Each row is one of 12 crystals that contain bromine. The columns give the Poisson's ratio and elastic constant C12. These are calculated values, obtained with PET-MAD-S 1.6 in UPET.

| crystal | structure | Poisson's ratio | C12 (GPa) |
|---|---|---|---|
| K2Na2PBr | P4mm | 0.277 | −2 |
| NbGaBr6 | R-3 | 0.240 | 5 |
| Rb2SI3Br3 | R3m | 0.258 | 7 |
| K2PbBr6 | P4/mnc | 0.299 | 8 |
| Cs3IBr2 | P-6m2 | 0.316 | 8 |
| Cs2Rb2PBr | R-3m | 0.315 | 8 |
| Rb2LiRhBr6 | P-3m1 | 0.329 | 9 |
| CsTiTlBr6 | P3m1 | 0.314 | 11 |
| Tl2BrCl | P4/mmm | 0.330 | 13 |
| CaPdBr6 | R-3 | 0.305 | 15 |
| NaAgBrCl | R3m | 0.349 | 26 |
| Hg2PBr | R3m | 0.344 | 36 |

As a rule of thumb, a higher Poisson's ratio comes with a higher elastic constant C12 in this table. Some crystals do not follow it. Compare Cs3IBr2 and CaPdBr6. Cs3IBr2 has the higher Poisson's ratio, 0.316 against 0.305. But its elastic constant C12 is lower, 8 GPa against 15 GPa. The Poisson's ratio is highest for NaAgBrCl and lowest for NbGaBr6. The values are 0.349 and 0.240.